So what's in the table: 9 films with (010) faces, with work function, surface energy and density of states near the Fermi level for each, worked out using PBE in SIESTA.

```json
[
  {"crystal": "ZrHfH4(010)", "crystal structure": "C2/m", "film": "5.3 Å", "work function (eV)": 2.12, "surface energy (J/m²)": 1.90, "DOS within 0.2 eV of the Fermi level (states/eV per atom)": 0.328},
  {"crystal": "Hf2CN(010)", "crystal structure": "Pmmn", "film": "9.2 Å", "work function (eV)": 2.63, "surface energy (J/m²)": 1.65, "DOS within 0.2 eV of the Fermi level (states/eV per atom)": 0.145},
  {"crystal": "ZrGe(010)", "crystal structure": "Pnma", "film": "7.9 Å", "work function (eV)": 3.24, "surface energy (J/m²)": 1.53, "DOS within 0.2 eV of the Fermi level (states/eV per atom)": 0.508},
  {"crystal": "TiMo(010)", "crystal structure": "Cmmm", "film": "7.0 Å", "work function (eV)": 4.12, "surface energy (J/m²)": 2.34, "DOS within 0.2 eV of the Fermi level (states/eV per atom)": 1.276},
  {"crystal": "TiRe(010)", "crystal structure": "Cmmm", "film": "18.2 Å", "work function (eV)": 4.35, "surface energy (J/m²)": 2.74, "DOS within 0.2 eV of the Fermi level (states/eV per atom)": 1.142},
  {"crystal": "TaW2(010)", "crystal structure": "Fmmm", "film": "4.6 Å", "work function (eV)": 4.38, "surface energy (J/m²)": 3.13, "DOS within 0.2 eV of the Fermi level (states/eV per atom)": 1.160},
  {"crystal": "Si2C(010)", "crystal structure": "C2/m", "film": "8.1 Å", "work function (eV)": 4.41, "surface energy (J/m²)": 1.49, "DOS within 0.2 eV of the Fermi level (states/eV per atom)": 0.233},
  {"crystal": "FeCo(010)", "crystal structure": "Amm2", "film": "8.0 Å", "work function (eV)": 4.64, "surface energy (J/m²)": 2.55, "DOS within 0.2 eV of the Fermi level (states/eV per atom)": 0.864},
  {"crystal": "TaVO4(010)", "crystal structure": "Cmmm", "film": "10.1 Å", "work function (eV)": 4.84, "surface energy (J/m²)": 0.56, "DOS within 0.2 eV of the Fermi level (states/eV per atom)": 0.558}
]
```

In most cases, a crystal with a higher surface energy also has a higher density of states near the Fermi level. One exception is Hf2CN(010) against TaVO4(010): Hf2CN(010) has the higher surface energy (1.65 J/m² versus 0.56 J/m²), but its density of states near the Fermi level is lower, 0.145 states/eV per atom versus 0.558 states/eV per atom. The highest density of states near the Fermi level in the table belongs to TiMo(010), at 1.276 states/eV per atom, and the lowest to Hf2CN(010), at 0.145 states/eV per atom.